Defect formation energy, gap between filled and empty levels and maximum shift of a host atom of point defects in crystals that contain oxygen

The table below lists the defect formation energy, gap between filled and empty levels and maximum shift of a host atom of 17 point defects in crystals that contain oxygen, all calculated with PBEsol in VASP.

| crystal | crystal structure | defect | defect formation energy (eV) | gap between filled and empty levels (eV) | max. shift of a host atom (Å) |
|---|---|---|---|---|---|
| SiO2 | Fddd | O vacancy (site 2 of 2), cell of 35 atoms | 1.2 | 5.2 | 0.28 |
| BeO | wurtzite | O vacancy, cell of 35 atoms | 1.9 | 4.6 | 0.05 |
| ScAlO3 | R32 | Sc-on-Al antisite, cell of 40 atoms | −1.2 | 4.3 | 0.16 |
| MgZnO2 | P3m1 | O vacancy (next to 4 Zn), cell of 31 atoms | 3.9 | 2.0 | 0.29 |
| MgGaInO4 | R3m | In-on-Ga antisite, cell of 28 atoms | 1.4 | 2.0 | 0.13 |
| SnO2 | P3_221 | O vacancy, cell of 26 atoms | 0.1 | 1.9 | 0.39 |
| HfGe2SnO8 | Cmm2 | O vacancy (site 2 of 4), cell of 23 atoms | 4.6 | 1.1 | 0.56 |
| LuNbO4 | P2/c | O vacancy (4-fold site), cell of 23 atoms | 5.8 | 0.9 | 0.10 |
| MgZn2CdO4 | Pm | Cd-on-Mg antisite, cell of 32 atoms | 3.3 | 0.5 | 0.22 |
| Al4Bi2O9 | Pbam | O vacancy (site 1 of 4), cell of 29 atoms | 4.8 | 0.4 | 0.37 |
| La2SeO2 | P-3m1 | O vacancy, cell of 29 atoms | 6.4 | 0.3 | 0.11 |
| La3Al3N2O6 | Cm | La vacancy (next to 1 N and 3 O), cell of 27 atoms | 10.2 | 0.2 | 0.30 |
| Ga2CdO4 | spinel | H interstitial, cell of 29 atoms | 1.3 | 0.0 | 0.43 |
| GaCuO2 | P6_3/mmc | Cu vacancy, cell of 31 atoms | 1.2 | 0.0 | 0.05 |
| HfTi3O8 | P2/m | O vacancy (site 3 of 4), cell of 23 atoms | 5.5 | 0.0 | 0.21 |
| NaMnO2 | P-1 | Li interstitial, cell of 25 atoms | 1.3 | 0.0 | 0.36 |
| ZrTiO4 | I4_1/a | Zr vacancy, cell of 23 atoms | 16.4 | 0.0 | 0.40 |

For these crystals, the maximum shift of a host atom and the gap between filled and empty levels appear to vary independently of each other.

The defect energies are for neutral defects, with atoms exchanged with the pure elements.